For 8 selenium vacancies in crystals that contain sulfur, the defect formation energy, outward shift of the neighbours and maximum shift of a host atom were calculated with PET-MAD-S 1.6+D3(BJ) using UPET, and the results are collected in the following table.

```
crystal    crystal structure                                      defect  defect formation energy (eV)  mean outward shift of neighbours (Å)  max. shift of a host atom (Å)
Hg2SeS                 P-4m2                Se vacancy, cell of 31 atoms                           1.9                                -0.706                          0.706
WSeS                   P-6m2                Se vacancy, cell of 23 atoms                           3.2                                -0.077                          0.102
W2SeS3                  P3m1                Se vacancy, cell of 23 atoms                           3.0                                 0.006                          0.028
WMoSe2S2                P3m1  Se vacancy (next to 3 W), cell of 23 atoms                           3.2                                 0.018                          0.028
Sn2SeS3                 P3m1                Se vacancy, cell of 23 atoms                           1.7                                 0.025                          0.571
Mo3Se2S4                   –         Se vacancy, sheet, cell of 35 atoms                           2.4                                 0.052                          0.087
PtSnSe2S2               P2/m                Se vacancy, cell of 23 atoms                           2.1                                 0.094                          0.289
GeSnSe3S                P3m1  Se vacancy (site 3 of 3), cell of 23 atoms                           0.9                                 0.182                          0.183
```

Sorting the crystals by maximum shift of a host atom reveals a general tendency for the defect formation energy to be lower where the maximum shift of a host atom is larger. The trend does not hold for every pair. For the Se vacancy in Hg2SeS the maximum shift of a host atom is 0.706 Å, larger than the 0.183 Å of the Se vacancy in GeSnSe3S, but the defect formation energy of the Se vacancy in Hg2SeS is 1.9 eV, which is higher than the 0.9 eV found for the Se vacancy in GeSnSe3S.

The defects are neutral, and their energies refer to atoms exchanged with the pure elements.